A table of formation energy and band gap for crystals of space group C2

Below you will find 6 crystals of space group C2, together with their formation energy and band gap. These numbers were calculated using SIESTA and PBEsol+D3. The mean atomic mass is fixed by the formula alone, so it does not depend on the calculations.

| crystal | mean atomic mass (u) | formation energy (eV/atom) | band gap (eV) |
|---|---|---|---|
| AlIn3Hg2Te8 | 128.10 | -0.2848 | 0.693 |
| Al3InHg2Te8 | 115.55 | -0.3196 | 0.917 |
| GaAg2BTe2Se2 | 88.68 | -0.0959 | 0.957 |
| Zn4Ge2SnPbAs8 | 83.25 | -0.0541 | 0.000 |
| AlIn4SbAs2P2 | 81.98 | -0.2243 | 0.480 |
| Li6HS2I | 23.37 | -1.2130 | 2.872 |

There is a tendency here: the larger the band gap, the lower the formation energy. It does not hold for every pair. Compared with AlIn3Hg2Te8, GaAg2BTe2Se2 has the larger band gap (0.957 eV against 0.693 eV), yet its formation energy of -0.0959 eV/atom is higher than the -0.2848 eV/atom of AlIn3Hg2Te8. The highest formation energy in this table is that of Zn4Ge2SnPbAs8, -0.0541 eV/atom, while the lowest is that of Li6HS2I, -1.2130 eV/atom.

It is worth knowing that PBEsol+D3 usually underestimates band gaps compared with measurements. A calculation like this says nothing about whether all of these crystals can be made. Some exist only on paper.